### Table: density and volume per atom for elemental crystals

For 17 elemental crystals I calculated the density and volume per atom with r2SCAN+SOC, using the unnamed code, and the following table sets out the results.

<table>
<tr><th>crystal</th><th>structure</th><th>density (g/cm³)</th><th>volume per atom (Å³)</th></tr>
<tr><td>Cs</td><td>bcc</td><td>1.79</td><td>122.9</td></tr>
<tr><td>La</td><td>hcp</td><td>6.07</td><td>38.0</td></tr>
<tr><td>Sn</td><td>diamond</td><td>5.57</td><td>35.4</td></tr>
<tr><td>Th</td><td>fcc</td><td>11.93</td><td>32.3</td></tr>
<tr><td>Bi</td><td>bcc</td><td>10.84</td><td>32.0</td></tr>
<tr><td>Ge</td><td>diamond</td><td>5.28</td><td>22.8</td></tr>
<tr><td>Hf</td><td>bcc</td><td>13.41</td><td>22.1</td></tr>
<tr><td>Si</td><td>diamond</td><td>2.31</td><td>20.2</td></tr>
<tr><td>Nb</td><td>Fd-3m</td><td>8.23</td><td>18.7</td></tr>
<tr><td>Ta</td><td>Pm-3n</td><td>16.27</td><td>18.5</td></tr>
<tr><td>Ti</td><td>Fddd</td><td>4.62</td><td>17.2</td></tr>
<tr><td>Ti</td><td>bcc</td><td>4.63</td><td>17.2</td></tr>
<tr><td>Mo</td><td>Fddd</td><td>10.01</td><td>15.9</td></tr>
<tr><td>Mo</td><td>bcc</td><td>10.16</td><td>15.7</td></tr>
<tr><td>Zn</td><td>hcp</td><td>7.56</td><td>14.4</td></tr>
<tr><td>V</td><td>Pm-3n</td><td>6.26</td><td>13.5</td></tr>
<tr><td>C</td><td>diamond</td><td>3.54</td><td>5.6</td></tr>
</table>

Of the crystals in the table, Ta has the highest density (16.27 g/cm³) and Cs the lowest (1.79 g/cm³). A plot of volume per atom against density for these crystals would show no clear trend. The density follows from two numbers, the mean atomic mass in u and the volume per atom in Å³. Their ratio times 1.6605 is the density in g/cm³.